### Films that contain phosphorus: ionisation energy, band gap, electron affinity and surface energy

The table below gives the ionisation energy, band gap, electron affinity and surface energy of 8 films that contain phosphorus. All values come from PBEsol calculations carried out in VASP.

| crystal | crystal structure | film | ionisation energy (eV) | band gap (eV) | electron affinity (eV) | surface energy (J/m²) |
|---|---|---|---|---|---|---|
| K4HgP2(11-20) | R-3m | 5.6 Å | 2.15 | 0.639 | 1.51 | 0.252 |
| ScInPN(11-20) | R3m | 3.8 Å | 5.34 | 1.899 | 3.44 | 0.518 |
| ScPO4(110) | I4_1/amd | 4.7 Å | 7.86 | 4.198 | 3.66 | 0.876 |
| AlIn4As3P2(100) | I-4m2 | 8.4 Å | 5.08 | 1.088 | 3.99 | 0.637 |
| AlGaPN(11-20) | R3m | 6.9 Å | 4.82 | 0.635 | 4.19 | 0.517 |
| InP(110) | zinc blende | 22.9 Å | 5.16 | 0.875 | 4.29 | 0.689 |
| GaIn2P3(100) | Imm2 | 6.1 Å | 5.25 | 0.492 | 4.76 | 0.769 |
| AlGa2P3(100) | Imm2 | 5.8 Å | 5.50 | 0.353 | 5.15 | 0.976 |

The ionisation energy and the surface energy largely move together: where the ionisation energy is higher, the surface energy is usually higher too. ScInPN(11-20) and InP(110) depart from the trend. With an ionisation energy of 5.34 eV, ScInPN(11-20) exceeds InP(110) (5.16 eV), yet the surface energy of ScInPN(11-20), 0.518 J/m², is lower than that of InP(110), 0.689 J/m². The surface energy spans a range from 0.252 J/m² for K4HgP2(11-20) to 0.976 J/m² for AlGa2P3(100).